**Computed formation energy and density of crystals that contain silicon**

We run ABINIT with PBEsol on 9 crystals that contain silicon and report their calculated formation energy and density in the table.

| crystal | structure | formation energy (eV/atom) | density (g/cm³) |
|---|---|---|---|
| PtRhSi | half-Heusler | -0.8260 | 12.32 |
| CoSi | CsCl type | -0.5145 | 6.92 |
| CoSi | P2_13 | -0.7227 | 6.84 |
| SiSn | rock salt | 0.2681 | 5.60 |
| NaLiCdSiO4 | Pmm2 | -1.8081 | 4.48 |
| Si4SnC5 | Imm2 | -0.0133 | 4.29 |
| Si5Ge3 | P-4m2 | 0.0128 | 3.55 |
| SiC | P-6m2 | -0.0921 | 3.06 |
| Si3GeO8 | P-4m2 | -2.5125 | 2.20 |

The formation energy does not follow the density in any clear way here. Of all entries, PtRhSi has the highest density, at 12.32 g/cm³, and Si3GeO8 has the lowest, at 2.20 g/cm³.